### The longitudinal speed of sound and estimated Vickers hardness of crystals that contain antimony

This section records the longitudinal speed of sound and estimated Vickers hardness calculated for 12 crystals that contain antimony. All values came from PET-OMAD-S calculations carried out in UPET.

\begin{tabular}{lrr}
\hline
crystal & longitudinal speed of sound (km/s) & estimated Vickers hardness (GPa) \\
\hline
Al5In3Sb2As2P4 (Cm) & 4.98 & 4.6 \\
Al2GaSb2As (P3m1) & 4.52 & 4.4 \\
Ga3SbAs2 (Imm2) & 4.43 & 5.4 \\
AlIn2BSb2As2 (Amm2) & 4.19 & 4.1 \\
AlGaIn2SbAs3 (Cm) & 4.19 & 4.1 \\
Al2GaInSb4 (P-42m) & 4.10 & 4.0 \\
Ga6Sb5P (Cm) & 4.05 & 4.2 \\
Ga4In3Sb2As5 (R3m) & 3.96 & 3.9 \\
GaSb (wurtzite) & 3.85 & 4.0 \\
GaIn4Sb3P2 (Cm) & 3.85 & 3.4 \\
In6SbAs4P (P3m1) & 3.72 & 2.9 \\
AlGa2In3Sb6 (P1) & 3.65 & 3.2 \\
\hline
\end{tabular}

On the whole, where the estimated Vickers hardness was higher, the longitudinal speed of sound was higher too. Compared with AlIn2BSb2As2, Ga6Sb5P had a higher estimated Vickers hardness, 4.2 GPa against 4.1 GPa, and yet a lower longitudinal speed of sound, 4.05 km/s against 4.19 km/s, contrary to the tendency. Of the crystals in the table, Ga3SbAs2 had the highest estimated Vickers hardness, at 5.4 GPa, and In6SbAs4P the lowest, at 2.9 GPa.